**Calculated elastic constant C44 and volume per atom of crystals of space group P6/mmm**

This table gives calculated values of the elastic constant C44 and volume per atom for 6 crystals of space group P6/mmm. The calculations used HSE06 as implemented in the unnamed plane-wave code.

<table>
<tr><th>crystal</th><th>C44 (GPa)</th><th>volume per atom (Å³)</th></tr>
<tr><td>Cu2Mo</td><td>57.74</td><td>12.91</td></tr>
<tr><td>TiCu2</td><td>36.79</td><td>13.23</td></tr>
<tr><td>TaCu2</td><td>52.17</td><td>13.72</td></tr>
<tr><td>CoSn</td><td>81.48</td><td>16.34</td></tr>
<tr><td>CdRe3Ge2</td><td>59.49</td><td>17.76</td></tr>
<tr><td>IrSn</td><td>73.98</td><td>19.60</td></tr>
</table>

The elastic constant C44 generally follows the volume per atom. A larger volume per atom usually comes with a higher elastic constant C44, though not in every case. The trend does not hold everywhere. Compared with Cu2Mo, TiCu2 has a larger volume per atom (13.23 Å³ against 12.91 Å³), but its elastic constant C44 is lower (36.79 GPa against 57.74 GPa). The highest elastic constant C44 in the table belongs to CoSn (81.48 GPa), the lowest to TiCu2 (36.79 GPa).